### Crystals that contain oxygen: band gaps

With vdW-DF3-opt2 in Quantum ESPRESSO, the band gaps were calculated for 12 crystals that contain oxygen. The table collects the results. The geometries come from an earlier relaxation with r2SCAN. The mean atomic mass is not a result of the calculations. It follows directly from the chemical formula.

```
crystal            band gap (eV)  mean atomic mass (u)
InGaZnO4 (R3m)               1.2                  44.8
Ag3SbO4 (P-43n)              0.0                  63.7
MgCdO2 (R3m)                 0.8                  42.2
Ca3MgO4 (Cmmm)               3.9                  26.1
ZrHf4Ti3O4 (Cm)              0.0                  84.4
W3MoO12 (I4mm)               0.4                  52.5
MgZn3O4 (Cmmm)               1.3                  35.6
V2O5 (Pmmn)                  1.8                  26.0
ScGa2InO6 (Imm2)             2.3                  39.5
MgHg3O4 (Cmmm)               0.0                  86.3
Ba3SrNi4O8 (Imm2)            0.3                  53.9
BaPdS2O (Cmcm)               0.0                  64.8
```

Sorting by band gap brings out a trend: the mean atomic mass is mostly lower where the band gap is larger, even if not in every case. Not every pair follows this. InGaZnO4 has a larger band gap than MgCdO2, 1.2 eV against 0.8 eV, yet its mean atomic mass is higher: 44.8 u against 42.2 u.

These results say nothing about whether each crystal can be made. A number of them exist only on paper.